Values of density and volume per atom for crystals that contain zinc

Calculations with rigid-ion Morse in LAMMPS gave density and volume per atom for 10 crystals that contain zinc. The table collects the results. Mean atomic masses come from the chemical formula alone.

```
crystal      structure  density (g/cm³)  volume per atom (Å³)  mean atomic mass (u)
Mg3ZnO4          P-6m2             3.76                  11.2                 25.29
MgScZnAl3O8        R3m             4.06                  10.0                 24.54
Mg5ZnO6           P2/m             4.14                   9.4                 23.57
Mg2Zn3O5            Cm             4.56                  11.8                 32.47
Zn4GeSn3O12         Cm             4.58                  16.0                 44.11
Mg5Zn2O7          R-3m             4.60                   9.4                 26.02
Mg3Zn2O5          Immm             5.05                   9.3                 28.37
Sr3ZnO4          Pm-3m             5.20                  15.6                 49.03
MgZnSnO4          Imma             5.66                  11.4                 38.91
MgZn2O3           Immm             6.10                   9.2                 33.84
```

A higher density mostly goes with a higher mean atomic mass. This is a tendency, not a strict rule. The tendency fails for Mg5ZnO6 and Mg3ZnO4. The density is 4.14 g/cm³ for Mg5ZnO6 and 3.76 g/cm³ for Mg3ZnO4. The mean atomic mass is 23.57 u for Mg5ZnO6 and 25.29 u for Mg3ZnO4, so that of Mg5ZnO6 is lower. The volume per atom of Mg3ZnO4 is 11.2 Å³. That of Mg5ZnO6 is 9.4 Å³. This difference outweighs the heavier atoms of Mg3ZnO4. As a result, Mg3ZnO4 is the less dense crystal. The density ranges from 3.76 g/cm³ for Mg3ZnO4 to 6.10 g/cm³ for MgZn2O3. For Zn4GeSn3O12 the density is 4.58 g/cm³, close to the 4.60 g/cm³ of Mg5Zn2O7. The mean atomic mass of Zn4GeSn3O12, 44.11 u, differs clearly from the 26.02 u of Mg5Zn2O7.